The table lists 18 crystals with the fcc structure. For each, the lattice parameter a and density come from LDA calculations run in VASP.

```
crystal  a (Å)  density (g/cm³)
Na        5.13              1.1
Bi        4.91             11.7
Pb        4.88             11.8
Gd        4.85              9.1
Hf        4.35             14.2
Se        4.24              6.9
As        4.18              6.8
Nb        4.14              8.7
Au        4.05             19.7
Ag        4.00             11.2
S         3.88              3.6
P         3.82              3.7
Ir        3.82             23.1
Tc        3.81             11.6
Os        3.81             22.9
Ru        3.75             12.7
Co        3.37             10.2
Be        3.11              2.0
```

Of the crystals in the table, Na has the largest lattice parameter a, 5.13 Å, and Be the smallest lattice parameter a, 3.11 Å. Sorting by density does not sort the lattice parameter a in any recognizable way. Close in density (11.8 g/cm³ for Pb, 11.6 g/cm³ for Tc), the two differ clearly in lattice parameter a: 4.88 Å and 3.81 Å.